For 14 crystals of space group C2 the table gives shear modulus, effective hole mass, mean nearest-neighbour distance and minimum direct gap, each value calculated at the PBE level with the unnamed plane-wave code.

```
crystal,shear modulus (GPa),hole mass (mₑ),mean nearest-neighbour distance (Å),minimum direct gap (eV)
SrAg4PbO4,10.93,1.40,2.139,1.976
LuB3O6,21.33,2.54,1.460,5.298
InB3O6,21.75,2.72,1.453,3.497
Si2GeSnO8,22.82,3.72,1.674,3.339
MgZn3Cd2O6,31.72,0.41,2.032,0.559
Ga3In2P5,41.68,0.16,2.425,1.033
YScTa2O8,61.29,2.09,1.963,3.958
MgHfSi2O7,66.98,2.59,1.718,4.856
LuYTa2O8,68.24,1.82,1.969,4.278
GeC2O6,75.22,2.06,1.428,4.507
YSc4GaN6,118.57,0.40,2.227,1.343
YSc4InN6,124.84,0.46,2.262,1.471
Sc4AlGaN6,127.41,0.47,2.164,1.526
YSc4AlN6,135.22,0.39,2.209,1.062
```

If you sort by effective hole mass, the mean nearest-neighbour distances tend to drop as you go, so a larger effective hole mass mostly goes with a smaller mean nearest-neighbour distance. Compare Si2GeSnO8 with GeC2O6. The effective hole mass is larger for Si2GeSnO8 (3.72 mₑ against 2.06 mₑ), but the mean nearest-neighbour distance of Si2GeSnO8 is larger (1.674 Å against 1.428 Å). The effective hole mass of YScTa2O8 is 2.09 mₑ and that of GeC2O6 is 2.06 mₑ, about the same. Their mean nearest-neighbour distances, though, come out quite different: 1.963 Å and 1.428 Å. The 9 crystals that contain oxygen have a mean effective hole mass of 2.15 mₑ, while the others average 0.38 mₑ.